This section collects band gap and electron affinity for 10 films that contain silicon. The values are results of PBE calculations carried out with CP2K.

| crystal | crystal structure | film | band gap (eV) | electron affinity (eV) |
|---|---|---|---|---|
| HfSiC2(11-20) | R3m | 8.3 Å | 0.71 | 2.9 |
| SiGe2Sn(11-20) | R3m | 4.1 Å, H-capped | 1.86 | 3.2 |
| SiGe(10-10) | wurtzite | 16.9 Å, H-capped | 0.69 | 3.3 |
| Si2Ge(100) | I-4m2 | 7.9 Å, H-capped | 1.23 | 3.4 |
| Si2Sn(100) | C2/m | 18.5 Å, H-capped | 0.54 | 3.9 |
| HfSiO4(110) | I4_1/amd | 4.7 Å | 3.98 | 4.0 |
| Si3Ge2Sn2C3(11-20) | R3m | 7.3 Å | 0.20 | 4.4 |
| SiO2(0001) | P3_221 | 18.4 Å | 3.62 | 4.8 |
| SiGeO4(010) | Cmmm | 6.1 Å | 2.18 | 5.9 |
| TiSiO4(100) | Cmmm | 9.4 Å | 0.54 | 7.0 |

The band gap does not follow the electron affinity in any evident way for this set of crystals. Averaged over the 4 crystals that contain oxygen, the electron affinity is 5.4 eV. For the remaining crystals the average is 3.5 eV.